**Band gaps for a set of crystals of space group P-43m**

Calculations with MS2, performed in GPAW 26.7.0, yield the band gaps of the 7 crystals of space group P-43m listed below. Before these calculations, the structures were relaxed with r2SCAN. The mean atomic mass given in the table is not a result of the calculations but follows directly from the chemical formula.

```
crystal	mean atomic mass (u)	band gap (eV)
Si3P4	30	0.749
Ge3P4	49	0.573
Cu3AsS4	49	0.000
AlIn3P4	62	1.685
Sn3P4	69	1.257
Ta3SiC4	77	0.000
AlIn3As4	84	0.613
```

For Si3P4 0.749 eV, Ge3P4 0.573 eV, Sn3P4 1.257 eV, in which one element moves down its group, the band gap shows no uniform trend. A relation between the mean atomic mass and the band gap is not apparent from these data. The mean band gap is 1.066 eV over the 4 crystals that contain phosphorus and 0.204 eV over the remaining ones.